Formation energy, mean nearest-neighbour distance and density computed for a set of crystals that contain potassium

Using PET-OMAD-S+D3(BJ) in UPET, we computed the formation energy, mean nearest-neighbour distance and density of 9 crystals that contain potassium. The table summarizes these results. The mean atomic mass follows from the composition. It is not an output of the calculations.

```
crystal,formation energy (eV/atom),mean nearest-neighbour distance (Å),mean atomic mass (u),density (g/cm³)
K2LuAgI6 (Fm-3m),-1.299,3.119,112,4.857
K2IBr (C2/m),-1.866,3.264,71,3.267
K4I2BrCl (P2_1/m),-1.891,3.204,66,3.111
K4I2BrCl (Cm),-1.891,3.195,66,3.112
KAuCl4 (I4/mcm),-0.986,2.417,63,3.945
K2ICl (C2/m),-1.915,3.166,60,2.941
KYCd2Cl8 (Cm),-1.648,2.588,53,3.412
K2Al2Se3S (P3m1),-0.873,2.434,50,3.234
KMgScN2 (P-4m2),-0.950,2.269,27,2.505
```

We observe an inverse trend between the formation energy and the mean nearest-neighbour distance. Exceptions may occur. K2IBr and K2ICl run against this trend. K2IBr has the higher formation energy (−1.866 eV/atom against −1.915 eV/atom). Yet its mean nearest-neighbour distance is larger (3.264 Å against 3.166 Å).

Averaged over the 5 crystals that contain iodine, the formation energy is −1.772 eV/atom. The other crystals give a mean of −1.114 eV/atom. Among these crystals, the formation energy is highest for K2Al2Se3S (−0.873 eV/atom). It is lowest for K2ICl (−1.915 eV/atom).